10 films with (11-20) faces, each with its band gap, mean nearest-neighbour distance and ionisation energy. The numbers come from my PBEsol+D3(BJ) calculations in SIESTA 5.4.2.

| crystal | crystal structure | film | band gap (eV) | mean nearest-neighbour distance (Å) | ionisation energy (eV) |
|---|---|---|---|---|---|
| MgZnO2(11-20) | P3m1 | 6.5 Å | 2.3 | 1.92 | 5.66 |
| LaAgF4(11-20) | R-3m | 4.1 Å | 3.7 | 2.21 | 6.69 |
| CdZnS2(11-20) | P3m1 | 7.9 Å | 2.4 | 2.34 | 6.26 |
| RbLaF4(11-20) | R-3m | 4.2 Å | 6.4 | 2.35 | 7.03 |
| AlInP2(11-20) | R3m | 4.0 Å | 1.9 | 2.37 | 5.61 |
| Zn2AsBr(11-20) | R3m | 6.1 Å | 1.6 | 2.40 | 5.22 |
| MgHgS2(11-20) | R3m | 8.1 Å | 1.9 | 2.44 | 6.16 |
| ZnCdSe2(11-20) | R3m | 4.1 Å | 2.4 | 2.45 | 5.76 |
| Sr2IN(11-20) | R-3m | 5.9 Å | 0.5 | 2.66 | 2.30 |
| KBiS2(11-20) | R-3m | 8.3 Å | 1.9 | 2.74 | 4.40 |

Crystals with a larger band gap mostly have a higher ionisation energy too. MgZnO2(11-20) and MgHgS2(11-20) go against this. MgZnO2(11-20) has the larger band gap (2.3 eV against 1.9 eV), yet its ionisation energy is lower: 5.66 eV against 6.16 eV. RbLaF4(11-20) has the largest band gap in the table, 6.4 eV. Sr2IN(11-20) has the smallest, 0.5 eV.